Calculated with LAK in VASP, the band gap, density of states near the Fermi level and volume per atom of 11 crystals that contain yttrium are collected in the table below.

```
crystal            band gap (eV)  DOS within 0.2 eV of the Fermi level (states/eV per atom)  volume per atom (Å³)
YP (rock salt)             0.000                                                       0.04                23.536
YSb (rock salt)            0.000                                                       0.11                31.097
YAl2Ge2 (P-3m1)            0.000                                                       0.30                21.240
YGa3 (Cu3Au type)          0.000                                                       0.39                20.245
KYNb2O6 (I-42m)            0.000                                                       0.41                12.884
YS (rock salt)             0.000                                                       0.45                21.763
YSe (rock salt)            0.000                                                       0.51                24.770
YTe (rock salt)            0.000                                                       0.59                30.506
YNi2Si2 (I4/mmm)           0.000                                                       0.63                15.166
YHg (CsCl type)            0.000                                                       0.72                26.776
Y6Al2N (Fm-3m)             0.000                                                       0.88                25.356
```

Among these crystals, YSb has the largest volume per atom, at 31.097 Å³, while KYNb2O6 has the smallest, at 12.884 Å³. For these crystals, knowing the density of states near the Fermi level says little about the volume per atom. For YS 21.763 Å³, YSe 24.770 Å³, YTe 30.506 Å³, which differ only in one element taken further down its group, the volume per atom goes up at each step.